### Crystals that contain magnesium and their minimum optical phonon frequency, bulk modulus and volume per atom

The table lists the minimum optical phonon frequency, bulk modulus and volume per atom of 9 crystals that contain magnesium. All values were calculated with MACE-MPA-0 in MACE.

```
crystal              min. optical phonon at Γ (cm⁻¹)  bulk modulus (GPa)  volume per atom (Å³)
Mg2Cd6Se5S3 (Cm)                                29.9                43.4                  28.0
Mg3Zn2HgO6 (Cm)                                 35.6               104.8                  13.1
Mg3Te2Se (Imm2)                                 49.9                40.4                  31.6
MgCu4P2 (P4_2/mnm)                              53.8               103.9                  13.8
MgZrTa2O8 (P2)                                  88.7               154.6                  12.0
Mg2Fe3Co3C2 (P-4m2)                             94.6               165.9                  11.0
Mg4SiGeO8 (I-4)                                112.8                93.2                  12.2
SrMgS2 (R-3m)                                  122.3                57.5                  22.5
Mg2FeB6 (C2/m)                                 134.6               188.0                   8.8
```

In most cases, a larger volume per atom comes with a lower bulk modulus. An exception is Mg3Zn2HgO6. Its volume per atom of 13.1 Å³ is larger than the 12.2 Å³ of Mg4SiGeO8. Its bulk modulus of 104.8 GPa is higher than the 93.2 GPa of Mg4SiGeO8. MgZrTa2O8 and Mg4SiGeO8 have nearly the same volume per atom, 12.0 Å³ and 12.2 Å³. Their bulk modulus differs clearly: 154.6 GPa against 93.2 GPa. The volume per atom ranges from 8.8 Å³ for Mg2FeB6 to 31.6 Å³ for Mg3Te2Se.